For this numerical experiment the mean nearest-neighbour distances of 12 crystals that contain nitrogen were calculated with r2SCAN+D3(BJ)-ATM, using the unnamed code, and the results are collected in the following table. No calculation was needed for the mean atomic mass, which is obtained directly from the chemical formula.

```
crystal       structure  mean atomic mass (u)  mean nearest-neighbour distance (Å)
Ga3As2N           I-4m2                    62                                 2.24
Ge3N4             I-43d                    39                                 1.84
HC4IN               P-1                    27                                 1.37
ZrZnN2             P3m1                    46                                 2.03
ZrTaCN             P3m1                    75                                 2.26
Ba6NO3F2           C2/m                    77                                 2.72
NbV3N4           P4/mmm                    38                                 2.03
Nb4CN3            P-3m1                    53                                 2.19
YSc2N3             Cmcm                    37                                 2.24
Sn3N4             I-43d                    59                                 2.05
ScAlN2           P4/mmm                    25                                 2.15
ZnH10C10I4N2     P2_1/c                    27                                 1.38
```

On the whole, the mean nearest-neighbour distance is larger where the mean atomic mass is higher, even if not every pair of crystals follows this pattern. An exception to the trend appears when Ge3N4 is compared with ScAlN2. The mean atomic mass of Ge3N4, 39 u, is higher than that of ScAlN2, 25 u, and still its mean nearest-neighbour distance is smaller, 1.84 Å against 2.15 Å. The same kind of deviation also occurs for Sn3N4 relative to YSc2N3, where a higher mean atomic mass (59 u versus 37 u) is accompanied by a mean nearest-neighbour distance that is smaller (2.05 Å versus 2.24 Å). The mean nearest-neighbour distance spans a range from 1.37 Å for HC4IN up to 2.72 Å for Ba6NO3F2.